Results for crystals that contain oxygen: effective electron mass, mean nearest-neighbour distance and density

This table collects calculated effective electron mass, mean nearest-neighbour distance and density for 16 crystals that contain oxygen, obtained with revPBE in SIESTA. Unlike the other columns, the mean atomic mass comes directly from the formula, not from the calculations.

| crystal | structure | mean atomic mass (u) | electron mass (mₑ) | mean nearest-neighbour distance (Å) | density (g/cm³) |
|---|---|---|---|---|---|
| BaZrO3 | cubic perovskite | 55 | 0.51 | 2.3018 | 6.0 |
| Mg3ZnCd2O6 | C2/m | 38 | 0.21 | 2.1693 | 5.6 |
| SrTiSnPbO6 | F-43m | 56 | 0.42 | 2.1683 | 6.9 |
| La2YAlO6 | Amm2 | 49 | 0.67 | 2.1483 | 5.5 |
| BaCaTi2O6 | Cmcm | 37 | 0.61 | 2.1325 | 4.9 |
| ScGa3O6 | R3 | 35 | 0.30 | 1.9875 | 5.4 |
| TiRuO3 | R3c | 39 | 1.47 | 1.9829 | 6.2 |
| ZnAl2O4 | spinel | 26 | 0.33 | 1.9497 | 4.4 |
| Hf3SiO8 | Immm | 58 | 0.72 | 1.9404 | 8.2 |
| Al2GaInO6 | Cm | 33 | 0.28 | 1.8821 | 4.9 |
| ZrGeO4 | I4_1/a | 38 | 0.77 | 1.8800 | 5.7 |
| AlGaO3 | Cm | 29 | 0.30 | 1.8565 | 4.6 |
| ZnSiO3 | C2/m | 28 | 0.31 | 1.7886 | 4.7 |
| GeO2 | P6_222 | 35 | 0.50 | 1.7855 | 3.4 |
| Si3SnO8 | R3m | 28 | 1.20 | 1.6526 | 2.3 |
| Si2CO6 | C2 | 18 | 0.59 | 1.5064 | 2.8 |

Where the mean nearest-neighbour distance is larger, the density is usually higher too. Against this tendency, Mg3ZnCd2O6 combines a larger mean nearest-neighbour distance than Hf3SiO8 (2.1693 Å against 1.9404 Å) with a density that is lower (5.6 g/cm³ against 8.2 g/cm³). The tendency also fails for BaCaTi2O6 relative to ZrGeO4: despite a larger mean nearest-neighbour distance (2.1325 Å against 1.8800 Å), BaCaTi2O6 shows a lower density, namely 4.9 g/cm³ against 5.7 g/cm³.